**Crystals of three elements: mean nearest-neighbour distance, minimum optical phonon frequency and density of states near the Fermi level**

The table below lists the mean nearest-neighbour distance, minimum optical phonon frequency and density of states near the Fermi level of 10 crystals of three elements, all calculated with RPBE in SIESTA 5.4.2.

```
crystal                    mean nearest-neighbour distance (Å)  min. optical phonon at Γ (cm⁻¹)  DOS within 0.2 eV of the Fermi level (states/eV per atom)
SrNi2As2 (I4/mmm)                                        2.604                           −63.09                                                      0.704
GaInTe2 (P4/mmm)                                         3.108                           −44.32                                                      0.502
NaAuHg (P-6m2)                                           2.978                            18.48                                                      0.329
Zr4Cu3Ir (P4/mmm)                                        2.854                            20.80                                                      1.039
GaInSe2 (P4/mmm)                                         2.931                            49.02                                                      0.464
Nb4Cu3Ir (P4/mmm)                                        2.782                            99.21                                                      0.790
BaNbO3 (cubic perovskite)                                2.252                           120.40                                                      0.267
Al4NiPt (I422)                                           2.580                           125.36                                                      0.407
Al2CoRh (P4/mmm)                                         2.557                           161.60                                                      0.395
Al2PN (P-4m2)                                            2.089                           207.81                                                      0.070
```

Crystals with a higher minimum optical phonon frequency mostly have a smaller mean nearest-neighbour distance. One exception: GaInSe2 has a higher minimum optical phonon frequency than SrNi2As2 (49.02 cm⁻¹ against −63.09 cm⁻¹), while its mean nearest-neighbour distance is larger (2.931 Å against 2.604 Å). The minimum optical phonon frequency ranges from −63.09 cm⁻¹ for SrNi2As2 up to 207.81 cm⁻¹ for Al2PN. Averaged over the 3 crystals that contain aluminium, the minimum optical phonon frequency is 164.92 cm⁻¹, compared with 28.64 cm⁻¹ for the remaining crystals.

A negative phonon frequency in a table like this one is the usual way of writing an imaginary frequency. Such a frequency indicates that the structure is unstable in the form in which it was computed.